**Crystals that contain sulfur, calculated band gap and effective hole mass**

The table lists band gap and effective hole mass for 6 crystals that contain sulfur. All values were calculated with revPBE in VASP. Relaxation of the structures was done earlier with PBE, not with the method used here.

```
crystal	structure	band gap (eV)	hole mass (mₑ)
Zr3HfS8	Pmm2	0.91	0.406
Zn3Be2Te3SeS	Pm	0.72	0.290
Zn6Be4Te6Se3S	Pm	0.85	0.290
Zn6Be4Te6SeS3	Pm	0.62	0.290
Zn3Be2Te3S2	Cm	0.58	0.289
Ge5Te4S	Cm	0.59	0.255
```

- The largest band gap is found for Zr3HfS8, with 0.91 eV. The smallest is found for Zn3Be2Te3S2, with 0.58 eV.
- Crystals with a larger effective hole mass mostly have a larger band gap as well.
- Zn3Be2Te3S2 and Ge5Te4S go against this tendency. Zn3Be2Te3S2 has the larger effective hole mass of the two (0.289 mₑ against 0.255 mₑ). Yet its band gap is smaller: 0.58 eV against 0.59 eV.
- Zn6Be4Te6Se3S and Zn3Be2Te3S2 have nearly the same effective hole mass, 0.290 mₑ and 0.289 mₑ. Their band gaps differ clearly: 0.85 eV against 0.58 eV.

These calculations do not tell us whether each crystal can be made. Some of them exist only on paper.